Density and mean nearest-neighbour distance of crystals of space group Cm that contain selenium

For this exercise I calculated the density and mean nearest-neighbour distance of 8 crystals of space group Cm that contain selenium with PET-OMat-S+D3(BJ), running UPET 0.3.1, and collected the results in the table below. I did not calculate the mean atomic mass. It comes directly from the chemical formula.

```
crystal       density (g/cm³)  mean nearest-neighbour distance (Å)  mean atomic mass (u)
Bi2Te2Se                7.784                                 3.02                   150
Bi4AsTe3SeBr            7.684                                 2.94                   145
Bi6Te3SeS5              7.325                                 2.85                   125
Cd3HgSe4                6.123                                 2.66                   107
ScSbTe2Se               6.258                                 2.88                   100
ZrHfSe2S2               5.907                                 2.58                    82
ZrHf3SeS7               5.854                                 2.55                    78
Ga6Se5S                 4.880                                 2.44                    70
```

On the whole, mean atomic mass rises with density in this table, though not in every case. Compare ScSbTe2Se with Cd3HgSe4: with density values of 6.258 g/cm³ and 6.123 g/cm³, the density of ScSbTe2Se is higher. Its mean atomic mass, however, is lower, at 100 u against 107 u. The highest density in the table belongs to Bi2Te2Se (7.784 g/cm³), the lowest to Ga6Se5S (4.880 g/cm³). Among the 3 crystals that contain bismuth, the density averages 7.598 g/cm³. The remaining crystals average 5.804 g/cm³.